For 13 crystals that contain zinc we calculated the minimum direct gaps with PBEsol in VASP, and the table collects the results. The geometry of each crystal comes from an earlier relaxation with PBE. The mean atomic mass is just the formula's atomic masses averaged, so it is not an output of the calculations.

| crystal | structure | mean atomic mass (u) | minimum direct gap (eV) |
|---|---|---|---|
| ZnSO4 | I-4 | 26.91 | 4.9 |
| ZnSi2SnO7 | C2 | 32.02 | 3.0 |
| ZnGa2O4 | spinel | 38.40 | 2.4 |
| MgZnSn2O6 | R3 | 42.31 | 1.9 |
| ZnBe3Te2S2 | R3m | 51.47 | 1.6 |
| MgZn2O3 | Pmm2 | 33.84 | 1.2 |
| ZnSe | wurtzite | 72.18 | 1.1 |
| ZnTe | zinc blende | 96.49 | 1.0 |
| MgZn7O8 | R3m | 38.12 | 0.7 |
| ZnCdSeS | P3m1 | 72.21 | 0.5 |
| Zn2In2CdO6 | R3m | 51.71 | 0.3 |
| Zn2Ga2CdO6 | R3m | 43.51 | 0.3 |
| Zn3TeSeS | P3m1 | 72.46 | 0.2 |

- The minimum direct gap spans from 0.2 eV for Zn3TeSeS up to 4.9 eV for ZnSO4.
- If you sort by mean atomic mass, the minimum direct gap tends to drop as you go along. It is a tendency, not a strict rule.
- ZnBe3Te2S2 and MgZn7O8 go against the trend. ZnBe3Te2S2 has the higher mean atomic mass of the two (51.47 u versus 38.12 u), but its minimum direct gap of 1.6 eV is larger than the 0.7 eV we get for MgZn7O8.